**Results for films with (110) faces: work function and mean nearest-neighbour distance**

The table below lists the work function and mean nearest-neighbour distance of 8 films with (110) faces, all of which were calculated with PBEsol in SIESTA 5.4.2.

```
crystal	crystal structure	film	work function (eV)	mean nearest-neighbour distance (Å)
CoPt(110)	–	8 Å, Co at the surface	5.1	2.533
AlRu(110)	CsCl type	4.2 Å	4.6	2.590
Mn2CoAu(110)	P4/mmm	4.2 Å	4.6	2.451
ZnRu2Ge(110)	P4/mmm	8.4 Å	4.6	2.540
Sn(110)	fcc	8.4 Å	4.0	3.165
TiN(110)	rock salt	6.0 Å	3.0	2.006
NaBi(110)	P4/mmm	14.4 Å	2.8	3.292
ZrTiN2(110)	P4/mmm	6.7 Å	2.4	2.139
```

The mean nearest-neighbour distance ranges from 2.006 Å for TiN(110) up to 3.292 Å for NaBi(110). As far as this table shows, the work function and the mean nearest-neighbour distance vary independently of each other.